Here we collect 9 point defects in crystals that contain sulfur and list their distance to the site's neighbours, maximum atomic spin moment and change in volume per atom. All values were calculated with rev-vdW-DF2, using VASP.

```
crystal    crystal structure                      defect  mean distance to neighbours (Å)  max. spin moment of an atom (μB)  change in volume (%)
BiSBr                   Pnma  Se-doped, cell of 24 atoms                           2.9431                              0.42                  -0.5
PdPtSe2S2                P-1                      25% Br                           2.7380                              0.29                   1.5
Sn2SeS3                 P3m1  As-doped, cell of 36 atoms                           2.7052                              0.21                  -0.4
Mo2TeSe2S               P3m1                      25% Cl                           2.5923                              0.78                  -0.3
NbSnS4                  P3m1   V-doped, cell of 24 atoms                           2.4608                              1.61                  -0.2
Ni2SbPS6                P31m                      25% Cu                           2.4386                              0.44                   0.2
SnS2               CdI2 type   V-doped, cell of 27 atoms                           2.4234                              0.97                  -2.3
ZrTiSeS3                P3m1   V-doped, cell of 24 atoms                           2.4078                              0.84                  -3.5
WMoSeS3                   Cm  Fe-doped, cell of 24 atoms                           2.3604                              1.74                  -0.5
```

If we sort the table by maximum atomic spin moment, Fe-doped WMoSeS3 comes out on top with 1.74 μB and As-doped Sn2SeS3 at the bottom with 0.21 μB. Compare distance to the site's neighbours and maximum atomic spin moment and you find that the larger the distance to the site's neighbours, the smaller the maximum atomic spin moment, in most but not all cases.

A counterexample is Se-doped BiSBr, which has a larger distance to the site's neighbours than As-doped Sn2SeS3 (2.9431 Å against 2.7052 Å) and still a maximum atomic spin moment that is larger (0.42 μB against 0.21 μB). A similar distance to the site's neighbours does not mean a similar maximum atomic spin moment. For V-doped NbSnS4 the values are 2.4608 Å and 1.61 μB, for Ni2SbPS6 with 25% Cu they are 2.4386 Å and 0.44 μB.